None of the numbers in this table were measured. They are the density of states near the Fermi level, formation energy and degree of spin polarisation near the Fermi level of 9 crystals of four elements, computed with PBEsol in VASP.

```
crystal     structure  DOS within 0.2 eV of the Fermi level (states/eV per atom)  formation energy (eV/atom)  degree of spin polarisation (%)
Co4NiCu2Pt       P2/m                                                      1.184                      0.0963                             69.3
MnFeNi5Pd        Pmm2                                                      0.752                     -0.0761                             34.1
MnFePd3Pt3       Amm2                                                      0.776                     -0.2061                              2.7
TiAl3CoW         Amm2                                                      0.656                     -0.2291                             20.9
AlFeAs2O6        C2/m                                                      0.302                     -1.3653                             61.9
MgZn2CuO4          Cm                                                      0.383                     -1.4988                             68.8
AlRuBi2O6         R-3                                                      0.441                     -1.5889                             86.3
KGdRu2O6       P4/mmm                                                      0.660                     -1.7626                              7.3
La2TiGaO6      P4/mmm                                                      0.342                     -3.0243                             40.4
```

No crystal here exceeds Co4NiCu2Pt in formation energy, which reaches 0.0963 eV/atom, and none falls below La2TiGaO6, at -3.0243 eV/atom. As a rule of thumb, the formation energy follows the density of states near the Fermi level here. A crystal whose density of states near the Fermi level is higher mostly has a formation energy that is higher. The tendency does not hold everywhere. Compared with AlFeAs2O6, KGdRu2O6 has a higher density of states near the Fermi level (0.660 states/eV per atom against 0.302 states/eV per atom) but a lower formation energy (-1.7626 eV/atom against -1.3653 eV/atom). TiAl3CoW and KGdRu2O6 are a near match in density of states near the Fermi level (0.656 states/eV per atom and 0.660 states/eV per atom) but not in formation energy, which is -0.2291 eV/atom for TiAl3CoW and -1.7626 eV/atom for KGdRu2O6. On average, the formation energy is -1.8480 eV/atom for the 5 crystals that contain oxygen and -0.1038 eV/atom for the remaining ones.